This table covers 6 tellurium-doped crystals that contain iodine. For each, the change in volume per atom, maximum gap near the Fermi level and distance to the site's neighbours were computed with rev-vdW-DF2. VASP was used.

| crystal | crystal structure | defect | change in volume (%) | max. gap near the Fermi level (eV) | mean distance to neighbours (Å) |
|---|---|---|---|---|---|
| SbI3 | R-3 | Te-doped, cell of 32 atoms | −1.014 | 1.63 | 2.97 |
| SbSeI | P2_1/c | Te-doped, cell of 36 atoms | −0.640 | 1.02 | 2.99 |
| SbSI | Pnma | Te-doped, cell of 24 atoms | −0.835 | 1.00 | 3.02 |
| BiSI | Pnma | Te-doped, cell of 24 atoms | −0.956 | 1.04 | 3.14 |
| BiSeI | Pnma | Te-doped, cell of 24 atoms | −0.823 | 0.86 | 3.15 |
| InI | Cmcm | Te-doped, cell of 24 atoms | −3.369 | 0.83 | 3.16 |

When the crystals are compared, a larger maximum gap near the Fermi level is usually matched by a smaller distance to the site's neighbours. Te-doped BiSI is an exception. Its maximum gap near the Fermi level is larger than that of Te-doped SbSeI (1.04 eV against 1.02 eV). Yet its distance to the site's neighbours, 3.14 Å, is larger than that of Te-doped SbSeI, 2.99 Å.

Averaged over the 3 crystals that contain antimony, the maximum gap near the Fermi level is 1.22 eV. Averaged over the others, it is 0.91 eV. At the top of the range in maximum gap near the Fermi level stands Te-doped SbI3, with 1.63 eV. At the bottom stands Te-doped InI, with 0.83 eV.